Antimony-doped crystals: maximum gap near the Fermi level, substitution energy and change in volume per atom

For 17 antimony-doped crystals I ran r2SCAN calculations in the unnamed plane-wave code. The table gives the resulting maximum gap near the Fermi level, substitution energy and change in volume per atom.

| crystal | crystal structure | defect | max. gap near the Fermi level (eV) | substitution energy (eV) | change in volume (%) |
|---|---|---|---|---|---|
| ZrSiO4 | I4_1/amd | Sb-doped, cell of 36 atoms | 2.7 | 8.515 | 4.2 |
| MgSnO3 | R-3 | Sb-doped, cell of 40 atoms | 1.8 | 7.028 | 3.6 |
| MgCN2 | P6_3/mmc | Sb-doped, cell of 72 atoms | 2.2 | 6.812 | 2.9 |
| Zn2PN3 | Cmc2_1 | Sb-doped, cell of 36 atoms | 1.7 | 5.997 | 6.8 |
| MgHfIn2O6 | P-3m1 | Sb-doped, cell of 40 atoms | 1.0 | 3.926 | 2.1 |
| Sc2S3 | Fddd | Sb-doped, cell of 40 atoms | 0.3 | 3.844 | 1.3 |
| CdAg2SiS4 | Pmn2_1 | Sb-doped, cell of 32 atoms | 0.7 | 2.653 | 2.8 |
| ZnCdTe2 | Cm | Sb-doped, cell of 32 atoms | 0.6 | 2.518 | 2.5 |
| CdSiP2 | I-42d | Sb-doped, cell of 32 atoms | 1.2 | 2.282 | 3.1 |
| MgZnSn2O6 | R3 | Sb-doped, cell of 40 atoms | 2.5 | 2.194 | 1.0 |
| MgZnCd2Te4 | Amm2 | Sb-doped, cell of 32 atoms | 1.3 | 1.977 | −0.1 |
| SnO2 | Pbcn | Sb-doped, cell of 24 atoms | 1.5 | 1.851 | 1.7 |
| GaP | zinc blende | Sb-doped, cell of 54 atoms | 1.7 | 1.193 | 1.4 |
| Si5Ge3 | P-43m | Sb-doped, cell of 64 atoms | 0.8 | 1.057 | 0.8 |
| GaAs | wurtzite | Sb-doped, cell of 48 atoms | 0.9 | 0.677 | 1.0 |
| InP | wurtzite | Sb-doped, cell of 36 atoms | 0.9 | 0.629 | 1.8 |
| SrAgBiSe3 | P2_1/m | Sb-doped, cell of 24 atoms | 1.1 | 0.531 | −0.7 |

Of all entries, Sb-doped Zn2PN3 has the largest change in volume per atom (6.8 %) and Sb-doped SrAgBiSe3 the smallest (−0.7 %). A higher substitution energy tends to go with a larger change in volume per atom, though not in every case. One exception: Sb-doped MgZnCd2Te4 has a higher substitution energy than Sb-doped InP, 1.977 eV against 0.629 eV, but its change in volume per atom is smaller, −0.1 % against 1.8 %. I treat the defects as neutral and take the pure elements as the source and sink of atoms.